## Results for defect formation energy, outward shift of the neighbours and maximum shift of a host atom of point defects in crystals that contain oxygen

Below, 6 point defects in crystals that contain oxygen are listed together with their defect formation energy, outward shift of the neighbours and maximum shift of a host atom, which were obtained from PBE calculations in CP2K 2026.2.

```
crystal,crystal structure,defect,defect formation energy (eV),mean outward shift of neighbours (Å),max. shift of a host atom (Å)
HfTi3O8,Pm,"O vacancy (site 2 of 8), cell of 23 atoms",6.07,-0.121,0.59
LaTaO4,Cmc2_1,"O vacancy (site 2 of 4), cell of 23 atoms",6.37,-0.021,0.31
ZrHf3O8,P2/m,"O vacancy (site 2 of 4), cell of 23 atoms",6.88,-0.013,0.09
ReO3,ReO3 type,"O vacancy, cell of 31 atoms",2.07,0.024,0.07
ReTcO6,P4/mmm,"Tc vacancy, cell of 31 atoms",9.63,0.072,0.11
HfSiSn2O8,Cmm2,"O vacancy (site 4 of 4), cell of 23 atoms",3.50,0.324,0.62
```

The defect formation energy ranges from 2.07 eV for the O vacancy in ReO3 to 9.63 eV for the Tc vacancy in ReTcO6. No clear relation between the outward shift of the neighbours and the defect formation energy is seen in this table.